### Band gaps computed for crystals of space group P-6m2

I calculated the band gaps of 11 crystals of space group P-6m2 with PBE+D3(BJ), using GPAW 26.7.0, and the values are collected in the table below. All structures had been relaxed with PBEsol first, and I used them as they were. The mean atomic mass is not something I calculated. It follows directly from the formula.

```
crystal     band gap (eV)  mean atomic mass (u)
AlGaIn2Se6            0.0                    80
Li6SeC                0.0                    17
MgBC                  0.0                    16
InAlSb2               0.0                    96
AlGaIn2S6             0.4                    52
InAlN2                0.7                    42
Mg2PCl                1.2                    29
Mg3ZnS4               1.8                    33
AlGaIn2O6             1.8                    42
SrCaO2                3.2                    40
Ca2BrCl3              4.1                    44
```

There is no pattern I can make out linking mean atomic mass to band gap for these crystals. For the series AlGaIn2O6 1.8 eV, AlGaIn2S6 0.4 eV, AlGaIn2Se6 0.0 eV, the band gap decreases at each step down the group.